## Computed values: maximum shift of a host atom and density of states near the Fermi level of boron vacancies

Here we look at 8 boron vacancies. For each one, the table gives the maximum shift of a host atom and density of states near the Fermi level as calculated with r2SCAN using VASP 6.6.1.

| crystal | crystal structure | defect | max. shift of a host atom (Å) | DOS within 0.4 eV of the Fermi level (states/eV per atom) |
|---|---|---|---|---|
| YB2C2 | P4/mbm | B vacancy, cell of 39 atoms | 0.222 | 0.13 |
| B3PN2 | P3m1 | B vacancy (next to 3 N), cell of 23 atoms | 0.192 | 0.19 |
| ScBC | P6_3/mmc | B vacancy, cell of 23 atoms | 0.091 | 0.21 |
| ThB6 | Pm-3m | B vacancy, cell of 27 atoms | 0.072 | 0.17 |
| WB2 | P6_3/mmc | B vacancy (site 1 of 3), cell of 47 atoms | 0.066 | 0.28 |
| Cr3B2 | P4/mbm | B vacancy, cell of 29 atoms | 0.050 | 0.72 |
| HfB2 | P6/mmm | B vacancy, cell of 23 atoms | 0.041 | 0.22 |
| HfTiB4 | P6/mmm | B vacancy, cell of 23 atoms | 0.038 | 0.24 |

One trend stands out: when the maximum shift of a host atom is larger, the density of states near the Fermi level is in most cases lower. Looking closely, the B vacancy in WB2 and the B vacancy in HfB2 do not fit the pattern. The maximum shift of a host atom is 0.066 Å for the B vacancy in WB2 and 0.041 Å for the B vacancy in HfB2, while the density of states near the Fermi level is 0.28 states/eV per atom for the B vacancy in WB2 and 0.22 states/eV per atom for the B vacancy in HfB2, so the density of states near the Fermi level of the B vacancy in WB2 is higher.